**Calculated change in volume per atom and distance to the site's neighbours of mercury-doped crystals**

This table gives calculated values, not measured ones: the change in volume per atom and distance to the site's neighbours of 7 mercury-doped crystals, obtained with SevenNet-0 in SevenNet.

| crystal | crystal structure | defect | change in volume (%) | mean distance to neighbours (Å) |
|---|---|---|---|---|
| BP | wurtzite | Hg-doped, cell of 72 atoms | 2.0 | 2.424 |
| Ga2SbP | R3m | Hg-doped, cell of 32 atoms | 0.9 | 2.681 |
| Cd4TeSe2S | P3m1 | Hg-doped, cell of 32 atoms | 0.2 | 2.690 |
| LaYAl2O6 | Imm2 | Hg-doped, cell of 40 atoms | 5.2 | 2.223 |
| In2SbP | P3m1 | Hg-doped, cell of 36 atoms | -0.4 | 2.722 |
| ScZnAlO4 | R3m | Hg-doped, cell of 28 atoms | 5.3 | 2.219 |
| Cd2Si2As3P | C2 | Hg-doped, cell of 32 atoms | 0.1 | 2.672 |

A larger distance to the site's neighbours tends to go with a smaller change in volume per atom in this table. Counter to this tendency, the change in volume per atom of Hg-doped Ga2SbP (0.9 %) is larger than that of Hg-doped Cd2Si2As3P (0.1 %), even though the distance to the site's neighbours of Hg-doped Ga2SbP is larger (2.681 Å vs 2.672 Å).

The distance to the site's neighbours ranges from 2.219 Å for Hg-doped ScZnAlO4 to 2.722 Å for Hg-doped In2SbP. Averaged over the 4 crystals that contain phosphorus, the distance to the site's neighbours is 2.625 Å, compared with 2.377 Å for the rest.